## Crystals that contain zirconium: density and mean nearest-neighbour distance from calculations

For 13 crystals that contain zirconium we calculated the density and mean nearest-neighbour distance with CHGNet 0.3.0 in the chgnet package, and the table collects the results. The mean atomic mass is just the formula's atomic masses averaged, so it is not an output of the calculations.

\begin{tabular}{lrrr}
\hline
crystal & density (g/cm³) & mean nearest-neighbour distance (Å) & mean atomic mass (u) \\
\hline
ZrCoH3 (Cmcm) & 6.34 & 1.75 & 31 \\
ZrTiN2O (Cm) & 5.40 & 2.05 & 37 \\
Zr3SnO8 (I-42m) & 6.09 & 2.07 & 43 \\
KLaZr2O6 (Pmma) & 5.26 & 2.20 & 46 \\
Sr2ZrSnO6 (Amm2) & 5.54 & 2.21 & 48 \\
ZrWO5 (Pm) & 5.89 & 1.94 & 51 \\
ZrC (P6\_3/mmc) & 5.53 & 2.24 & 52 \\
ZrNb3C4 (R-3m) & 7.34 & 2.26 & 52 \\
ZrHfO4 (Cmmm) & 7.09 & 2.10 & 56 \\
ZrHfO4 (P2\_1/c) & 7.09 & 2.10 & 56 \\
Zr2CoP (P2\_1/m) & 6.78 & 2.49 & 68 \\
PbZrO3 (Pnma) & 7.88 & 2.22 & 69 \\
ZrAu2 (I4/mmm) & 13.86 & 2.91 & 162 \\
\hline
\end{tabular}

The mean atomic mass and the mean nearest-neighbour distance mostly go up together here. Where the mean atomic mass is higher, the mean nearest-neighbour distance is usually larger too. One pair that breaks the pattern is ZrHfO4 (Cmmm) and Sr2ZrSnO6. The mean atomic mass of ZrHfO4 (Cmmm) is 56 u and that of Sr2ZrSnO6 is 48 u, yet the mean nearest-neighbour distance of ZrHfO4 (Cmmm), 2.10 Å, is smaller than the 2.21 Å of Sr2ZrSnO6. ZrWO5 and Zr3SnO8 break the pattern too. ZrWO5 has the higher mean atomic mass of the two (51 u against 43 u), but its mean nearest-neighbour distance of 1.94 Å is smaller than the 2.07 Å of Zr3SnO8. Of all the crystals here, ZrAu2 has the largest mean nearest-neighbour distance, at 2.91 Å, and ZrCoH3 has the smallest, at 1.75 Å. Keep in mind that a calculation of this kind cannot show whether each of these crystals can actually be made. Some of them exist only on paper.